The table gives elastic constant C12, density of states near the Fermi level, volume per atom and elastic constant C11 for 10 crystals of the Cu3Au type, calculated with LDA in SIESTA 5.4.2.

| crystal | C12 (GPa) | DOS within 0.2 eV of the Fermi level (states/eV per atom) | volume per atom (Å³) | C11 (GPa) |
|---|---|---|---|---|
| Mg3Bi | 40 | 0.36 | 23.1 | 64 |
| Mg3Sb | 40 | 0.38 | 21.8 | 69 |
| Au3Sn | 138 | 0.34 | 18.2 | 168 |
| MgAu3 | 133 | 0.30 | 16.6 | 167 |
| ScAl3 | 43 | 0.30 | 16.4 | 193 |
| HfZn3 | 114 | 0.57 | 14.8 | 172 |
| PdIr3 | 284 | 1.54 | 13.9 | 509 |
| TiZn3 | 112 | 0.73 | 13.5 | 166 |
| Ni3Sn | 169 | 0.67 | 12.2 | 304 |
| TaFe3 | 245 | 1.11 | 11.5 | 356 |

The largest volume per atom is that of Mg3Bi, at 23.1 Å³, and the smallest is that of TaFe3, at 11.5 Å³. As a rule, though not in every case, the crystals with a larger volume per atom have a lower elastic constant C11.

ScAl3 and TiZn3 go against this tendency. The volume per atom of ScAl3 is 16.4 Å³ and that of TiZn3 is 13.5 Å³, but the elastic constant C11 of ScAl3, 193 GPa, is higher than that of TiZn3, 166 GPa. The volume per atom averages 20.5 Å³ among the 3 crystals that contain magnesium and 14.4 Å³ among the rest. With LDA, volumes usually come out slightly too small and densities slightly too high.